The table below lists the effective electron mass, mean nearest-neighbour distance and effective hole mass of 7 crystals that contain lead, as calculated with PW91 in SIESTA.

| crystal | structure | electron mass (mₑ) | mean nearest-neighbour distance (Å) | hole mass (mₑ) |
|---|---|---|---|---|
| Ba2GePbF12 | C2/m | 1.349 | 2.09 | 3.545 |
| BaPb3S2O10 | Cm | 0.800 | 1.83 | 2.671 |
| Pb2SO5 | C2/m | 0.565 | 1.83 | 2.124 |
| Cs3Cd2PbF9 | P-3m1 | 0.529 | 2.47 | 1.148 |
| Pb6SeS5 | P-6m2 | 0.273 | 2.94 | 0.302 |
| Cs2Pb2Br3Cl3 | Amm2 | 0.246 | 3.05 | 0.282 |
| Cs2SnPbBr3Cl3 | Pm | 0.213 | 3.02 | 0.209 |

If the table is sorted by effective electron mass, the column for effective hole mass comes out sorted as well, in the same direction. Looking down the column for effective hole mass, we find the largest value for Ba2GePbF12 (3.545 mₑ) and the smallest for Cs2SnPbBr3Cl3 (0.209 mₑ).